# Calculated maximum zone-centre phonon frequency without LO shift and elastic constant C12 for crystals that contain yttrium

With MACE-MPA-0 in MACE 0.3.16, we calculate the maximum zone-centre phonon frequency without LO shift and elastic constant C12 of 17 crystals that contain yttrium and list them below.

```
crystal                   max. phonon at Γ, no LO shift (cm⁻¹)  C12 (GPa)
Y2ScAlN4 (R3m)                                          619.03     131.16
Y2ScAlO6 (P4/mmm)                                       806.88     125.13
YGaO3 (cubic perovskite)                                700.40     124.07
Y2AlCoO6 (P-6m2)                                        779.39     114.96
YAlRu3Si (P6_3/mmc)                                     365.63     109.80
YSc5N6 (P-3m1)                                          636.49      82.85
Y2CO (R-3m)                                             511.03      81.16
Y2CoO4 (I4/mmm)                                         686.05      79.82
Y2Te2O (P-6m2)                                          277.94      59.61
YAuTeO (P3m1)                                           336.18      58.55
Y3Ag2 (P4/mbm)                                          124.62      55.73
YMgNO (P4/mmm)                                          509.90      49.86
LaYCu2Sb4 (P4mm)                                        160.56      47.52
Y4CdAgHg2 (R-3m)                                        120.92      44.24
LaYTe3 (P3m1)                                           146.43      37.18
NaYBi (I4/mmm)                                          176.47      32.22
LaY3P4 (I4/mmm)                                         269.40      30.60
```

On the whole, the crystals with the higher elastic constant C12 also have the higher maximum zone-centre phonon frequency without LO shift. The tendency fails for Y3Ag2 against LaY3P4: the elastic constant C12 of Y3Ag2 is higher (55.73 GPa versus 30.60 GPa), and still its maximum zone-centre phonon frequency without LO shift is lower (124.62 cm⁻¹ versus 269.40 cm⁻¹).